This table lists the electron affinity, surface energy and ionisation energy of 11 films with (100) faces that contain oxygen, as calculated with PBEsol in GPAW.

| crystal | crystal structure | film | electron affinity (eV) | surface energy (J/m²) | ionisation energy (eV) |
|---|---|---|---|---|---|
| ZrSiO4(100) | I-4m2 | 5.6 Å | 2.713 | 0.77 | 5.908 |
| BaCaZr2O6(100) | Imm2 | 8.8 Å | 2.410 | 1.20 | 5.940 |
| Mg2CdO3(100) | C2/m | 19.8 Å | 3.032 | 0.70 | 4.768 |
| MgGeO3(100) | Pnma | 7.7 Å | 4.497 | 1.51 | 6.527 |
| GeSnO4(100) | P-42_1m | 6.9 Å | 6.230 | 1.14 | 8.029 |
| ZrTiO4(100) | C2/m | 12.1 Å | 4.300 | 0.84 | 7.391 |
| SnSiO4(100) | P-42_1m | 8.9 Å | 5.725 | 1.09 | 7.634 |
| GeO2(100) | P4_32_12 | 5.0 Å | 5.003 | 0.46 | 8.466 |
| TiGeO4(100) | Cmmm | 6.4 Å | 5.205 | 0.52 | 7.818 |
| HfTiO4(100) | C2/m | 5.0 Å | 3.613 | 1.28 | 5.976 |
| AlNO4(100) | P2_1 | 3.9 Å | 2.773 | 0.24 | 7.926 |

Crystals with a larger electron affinity mostly have a higher ionisation energy as well. MgGeO3(100) and AlNO4(100) go against this tendency. The electron affinity of MgGeO3(100) is larger (4.497 eV against 2.773 eV), but its ionisation energy is lower (6.527 eV against 7.926 eV).

Another such case involves Mg2CdO3(100) and BaCaZr2O6(100). Although the electron affinity of Mg2CdO3(100) (3.032 eV) is larger than that of BaCaZr2O6(100) (2.410 eV), the ionisation energy of Mg2CdO3(100) is lower, at 4.768 eV compared with 5.940 eV. The 4 crystals that contain germanium have a mean ionisation energy of 7.710 eV, the others one of 6.506 eV.